Calculated electronic permittivity, Young's modulus and transverse speed of sound of crystals that contain niobium

For 10 crystals that contain niobium, the electronic permittivity, Young's modulus and transverse speed of sound given here were calculated with PBE, using VASP 6.6.1.

```
crystal           electronic relative permittivity  Young's modulus (GPa)  transverse speed of sound (km/s)
TaNbB2O8 (I-4m2)                              5.56                    381                               4.8
K2NbSbO6 (Fm-3m)                              4.92                    276                               4.8
Li2TaNbO6 (R-3)                               5.87                    240                               4.1
YNbSi2O8 (I-4m2)                              4.50                    233                               4.5
TaNbP2O10 (P4mm)                              3.99                    150                               3.5
CaNbAsO6 (P312)                               4.30                    124                               3.3
NbBiO4 (P2/c)                                 6.81                    121                               2.5
BaNbAsO6 (P312)                               4.08                    100                               2.8
Cs2TaNbO6 (Pmm2)                              3.99                     77                               2.3
NbCu3SeS3 (R3m)                               6.53                     60                               2.4
```

- Taken as a whole, the table shows a tendency for the Young's modulus to be higher in crystals whose transverse speed of sound is higher.
- Not every pair follows the pattern. For YNbSi2O8 and Li2TaNbO6, the transverse speeds of sound are 4.5 km/s and 4.1 km/s, so YNbSi2O8 has the higher transverse speed of sound, yet the Young's moduli are 233 GPa and 240 GPa, and the Young's modulus of YNbSi2O8 is the lower one.
- Among these crystals, TaNbB2O8 has the highest Young's modulus, at 381 GPa, and NbCu3SeS3 the lowest, at 60 GPa.

Some of the crystals here exist only on paper, and calculations of this kind cannot show whether all of them can be made.